## Calculated mean nearest-neighbour distance, band gap and ionisation energy for films with (11-20) faces that contain phosphorus

With PBEsol in VASP, we calculate the mean nearest-neighbour distance, band gap and ionisation energy of 10 films with (11-20) faces that contain phosphorus and list them below.

```json
[
  {"crystal": "Al2In3As3P2(11-20)", "crystal structure": "R3m", "film": "4.1 Å", "mean nearest-neighbour distance (Å)": 2.43, "band gap (eV)": 1.74, "ionisation energy (eV)": 5.46},
  {"crystal": "AlGa3As2P2(11-20)", "crystal structure": "R3m", "film": "9.8 Å", "mean nearest-neighbour distance (Å)": 2.37, "band gap (eV)": 0.75, "ionisation energy (eV)": 5.22},
  {"crystal": "Al2AsP(11-20)", "crystal structure": "P3m1", "film": "9.8 Å", "mean nearest-neighbour distance (Å)": 2.37, "band gap (eV)": 1.60, "ionisation energy (eV)": 5.60},
  {"crystal": "Al2GaP3(11-20)", "crystal structure": "P3m1", "film": "7.7 Å", "mean nearest-neighbour distance (Å)": 2.33, "band gap (eV)": 1.24, "ionisation energy (eV)": 5.64},
  {"crystal": "Al2Ga3P5(11-20)", "crystal structure": "R3m", "film": "5.8 Å", "mean nearest-neighbour distance (Å)": 2.34, "band gap (eV)": 0.35, "ionisation energy (eV)": 5.52},
  {"crystal": "Ga5As3P2(11-20)", "crystal structure": "R3m", "film": "5.9 Å", "mean nearest-neighbour distance (Å)": 2.39, "band gap (eV)": 0.21, "ionisation energy (eV)": 5.16},
  {"crystal": "Ga5As2P3(11-20)", "crystal structure": "R3m", "film": "7.8 Å", "mean nearest-neighbour distance (Å)": 2.36, "band gap (eV)": 1.02, "ionisation energy (eV)": 5.18},
  {"crystal": "Al3GaInP5(11-20)", "crystal structure": "R3m", "film": "3.9 Å", "mean nearest-neighbour distance (Å)": 2.31, "band gap (eV)": 2.01, "ionisation energy (eV)": 5.83},
  {"crystal": "Ga3In2As4P(11-20)", "crystal structure": "R3m", "film": "6.1 Å", "mean nearest-neighbour distance (Å)": 2.45, "band gap (eV)": 0.31, "ionisation energy (eV)": 5.05},
  {"crystal": "In5As2P3(11-20)", "crystal structure": "R3m", "film": "6.3 Å", "mean nearest-neighbour distance (Å)": 2.56, "band gap (eV)": 0.46, "ionisation energy (eV)": 5.09}
]
```

The ionisation energy is highest for Al3GaInP5(11-20) and lowest for Ga3In2As4P(11-20): 5.83 eV against 5.05 eV. Crystals with a higher ionisation energy mostly have a smaller mean nearest-neighbour distance. The tendency fails for Al2In3As3P2(11-20) against Ga5As2P3(11-20): the ionisation energy of Al2In3As3P2(11-20) is higher (5.46 eV versus 5.18 eV), and still its mean nearest-neighbour distance is larger (2.43 Å versus 2.36 Å). The mean ionisation energy comes to 5.54 eV for the 6 crystals that contain aluminium, against 5.12 eV for the rest.